Listed below are 13 point defects in crystals that contain silicon with their distance to the site's neighbours, density of states near the Fermi level and change in volume per atom, all calculated with PBEsol using CP2K.

```
crystal,crystal structure,defect,mean distance to neighbours (Å),DOS within 0.4 eV of the Fermi level (states/eV per atom),change in volume (%)
BaSi2,P6/mmm,"Ca-doped, cell of 36 atoms",3.371,0.489,-1.3
Pd2SiGe,Pmc2_1,12.5% Bi,2.811,0.298,2.8
PdPt3Si3Ge,Pm,"16.7% As, +1.5% biaxial strain in the (100) plane",2.682,0.313,1.4
Pt2SiGe,Pmn2_1,25% Ga,2.676,0.235,-0.9
PdPt3Si2Ge2,Pm,25% Al,2.664,0.243,-1.1
SiSn,R3m,6.25% P,2.655,0.196,0.0
Si3Pb,R3m,"Al-doped, cell of 28 atoms",2.594,0.177,0.2
Si5Sn3,P3m1,20% Al,2.539,0.227,2.8
NiPdSi,P-62m,11.1% Ge,2.526,0.289,0.9
Co2NiPtSi4,Pm,12.5% Al,2.511,0.349,1.0
SrAg2Si2,I4/mmm,25% Cu,2.477,0.312,-3.3
Pd6SiGe2,P-6,16.7% Ga,2.459,0.255,-0.2
CoSi2,R-3m,"Pd-doped, −1% biaxial strain in the (111) plane, cell of 24 atoms",2.430,0.319,1.9
```

The density of states near the Fermi level ranges from 0.177 states/eV per atom for Al-doped Si3Pb to 0.489 states/eV per atom for Ca-doped BaSi2. The table shows no clear relation between the distance to the site's neighbours and the density of states near the Fermi level.